### Calculated formation energy and volume per atom of crystals of three elements

For 15 crystals of three elements, the table gives the formation energy and volume per atom as calculated with MACE-MPA-0+D3(BJ) in MACE 0.3.16. Unlike the other values, the mean atomic mass follows directly from the formula.

```
crystal          structure  formation energy (eV/atom)  mean atomic mass (u)  volume per atom (Å³)
GaBiO3    cubic perovskite                       -1.61                  65.3                 11.66
Al2TeC                 R3m                        0.01                  48.4                 18.18
GePTe3                 R-3                        0.09                  97.3                 28.04
Ag4I3Cl               P3m1                       -0.44                 106.0                 29.60
TaNO                P2_1/c                       -2.11                  70.3                 10.67
Zr3Si3N8                Pm                       -1.16                  33.6                 13.53
MgZnSe2              P-4m2                       -0.96                  61.9                 24.42
AgAuS                 Cmcm                        0.04                 112.3                 19.68
AlBiO3                 R32                       -2.12                  56.8                 12.24
MgSiO3                Cmcm                       -2.84                  20.1                  8.23
MgZn2O3             P6_3mc                       -2.00                  33.8                 12.06
NbAlFe2            Heusler                       -0.42                  57.9                 12.68
HfSiO4               P-4m2                       -2.89                  45.1                 10.13
Si3GeO8               P312                       -2.67                  23.7                 16.23
TiGeO4                Cmmm                       -2.54                  30.7                 10.02
```

For volume per atom, the values run between 8.23 Å³ for MgSiO3 and 29.60 Å³ for Ag4I3Cl. The table shows a tendency for volume per atom and formation energy to rise together. The tendency does not hold for Si3GeO8 and GaBiO3. With 16.23 Å³ against 11.66 Å³, Si3GeO8 has the larger volume per atom, yet its formation energy (-2.67 eV/atom) is lower than that of GaBiO3 (-1.61 eV/atom).